None of the values below were measured. The distance to the site's neighbours, change in volume per atom and substitution energy of these 11 point defects in crystals that contain selenium were calculated with rVV10 in the unnamed plane-wave code.

| crystal | crystal structure | defect | mean distance to neighbours (Å) | change in volume (%) | substitution energy (eV) |
|---|---|---|---|---|---|
| Ge4TeSeS2 | Pm | I-doped, cell of 32 atoms | 3.057 | -0.1 | 0.082 |
| HfSe2 | CdI2 type | La-doped, cell of 27 atoms | 2.955 | 2.9 | 0.057 |
| MoSeS | P-6m2 | As-doped, cell of 24 atoms | 2.589 | -0.3 | 1.462 |
| W4Te7Se | P3m1 | Nb-doped, cell of 36 atoms | 2.804 | 0.3 | -1.083 |
| Cd2SeS | P4/nmm | Cl-doped, cell of 32 atoms | 2.924 | 1.1 | -1.111 |
| Ge2SeS | Pmn2_1 | N-doped, cell of 32 atoms | 1.963 | -1.3 | 2.306 |
| In3Se4 | R-3m | P-doped, cell of 28 atoms | 2.560 | -0.5 | 1.190 |
| TiMo3Te2Se6 | Imm2 | As-doped, cell of 24 atoms | 2.563 | -0.3 | 1.302 |
| PtSe2 | CdI2 type | Be-doped, cell of 27 atoms | 2.481 | -1.7 | 0.671 |
| Mo4Te4Se3S | P3m1 | Br-doped, cell of 36 atoms | 2.660 | -0.7 | 0.230 |
| Bi2Sb2Te3Se3 | R3m | As-doped, cell of 40 atoms | 2.808 | -1.3 | 0.804 |

Where the distance to the site's neighbours is larger, the substitution energy is mostly lower. As-doped MoSeS and Be-doped PtSe2 go against this tendency. As-doped MoSeS has the larger distance to the site's neighbours (2.589 Å against 2.481 Å), yet its substitution energy is higher than that of Be-doped PtSe2: 1.462 eV compared with 0.671 eV.